### A comparison of maximum atomic spin moments among crystals that contain manganese

Here we give the maximum atomic spin moments for 9 crystals that contain manganese. These are calculated values, obtained with LDA in FLEUR. The crystal structures used here had been relaxed beforehand with PBEsol. The mean atomic mass column needs no calculation, since it is fixed by the formula of each crystal.

```
crystal     structure  mean atomic mass (u)  max. spin moment of an atom (μB)
MnCdS2            R3m                 57.87                              4.19
MnCdSeS           R3m                 69.59                              4.05
MnGeTe2        P4/mmm                 95.69                              4.00
MnSe        NiAs type                 66.95                              3.67
Mn2SeS          P-6m2                 55.23                              3.33
MnCoPt2          Pmmm                126.01                              3.03
MnFeNi6        P4/mmm                 57.87                              2.91
Ti3Mn3InBi       Amm2                 79.03                              1.77
MnAlGe         P4/nmm                 51.52                              1.63
```

We see no consistent pattern linking maximum atomic spin moment to mean atomic mass among these crystals. Mean maximum atomic spin moment: 3.86 μB for the 3 crystals that contain sulfur, 2.83 μB for all others. MnCdS2 has the largest maximum atomic spin moment in the set, at 4.19 μB, while the smallest maximum atomic spin moment belongs to MnAlGe, at 1.63 μB.